Computed density, elastic constant C44 and transverse speed of sound for selected crystals of two elements

The values in the table were not taken from experiment but calculated with PBE in Quantum ESPRESSO 7.5: they gave the density, elastic constant C44 and transverse speed of sound of 11 crystals of two elements.

| crystal | density (g/cm³) | C44 (GPa) | transverse speed of sound (km/s) |
|---|---|---|---|
| TaRu3 (Cu3Au type) | 13.602 | 173.05 | 3.101 |
| VB (rock salt) | 5.230 | 100.90 | 5.226 |
| BePd (CsCl type) | 8.454 | 78.43 | 2.775 |
| ZnO (zinc blende) | 5.492 | 63.46 | 2.696 |
| CuAu (P4/mmm) | 14.462 | 56.39 | 1.596 |
| GaP (R-3m) | 3.983 | 44.44 | 3.543 |
| InP (zinc blende) | 4.572 | 41.56 | 2.613 |
| YAu (CsCl type) | 10.149 | 33.63 | 1.795 |
| ZnTe (zinc blende) | 5.439 | 29.88 | 2.032 |
| LiPb (CsCl type) | 7.776 | 14.51 | 1.284 |
| CdSe (wurtzite) | 5.320 | 12.60 | 1.656 |

At one end of the range stood VB, with a transverse speed of sound of 5.226 km/s, the highest transverse speed of sound in the table. At the other end stood LiPb, with 1.284 km/s. Crystals with a higher transverse speed of sound mostly had a higher elastic constant C44 as well, though the tendency was not strict. Comparing ZnTe with CuAu gave a counterexample. The transverse speed of sound of ZnTe, 2.032 km/s, was higher than that of CuAu, 1.596 km/s, whereas its elastic constant C44, 29.88 GPa, was lower than the 56.39 GPa found for CuAu.